Here we look at 7 films that contain hydrogen. For each one, the table gives the minimum direct gap and electron affinity, calculated with PBE using the unnamed plane-wave code.

```
crystal,crystal structure,film,minimum direct gap (eV),electron affinity (eV)
RbBH4(001),F-43m,7.0 Å,5.58,0.997
LaHS(100),P4/nmm,12.2 Å,0.78,3.027
AgHF2(10-10),R-3m,7.8 Å,0.71,5.406
NaHClF(11-20),R3m,10.2 Å,4.80,2.141
InHO2(110),Pmn2_1,13.6 Å,1.41,5.171
Cd3H2F4(111),–,"10 Å, H at the surface",2.38,3.391
CaH2(100),Pnma,11.8 Å,3.44,2.218
```

The largest electron affinity belongs to AgHF2(10-10) (5.406 eV), and the smallest to RbBH4(001) (0.997 eV). The electron affinity and the minimum direct gap tend to move in opposite directions: where the electron affinity is larger, the minimum direct gap is mostly smaller. Here is one case that does not fit: the electron affinity is 5.171 eV for InHO2(110) and 3.027 eV for LaHS(100), while the minimum direct gap is 1.41 eV for InHO2(110) and 0.78 eV for LaHS(100), so InHO2(110) has the larger minimum direct gap of the two.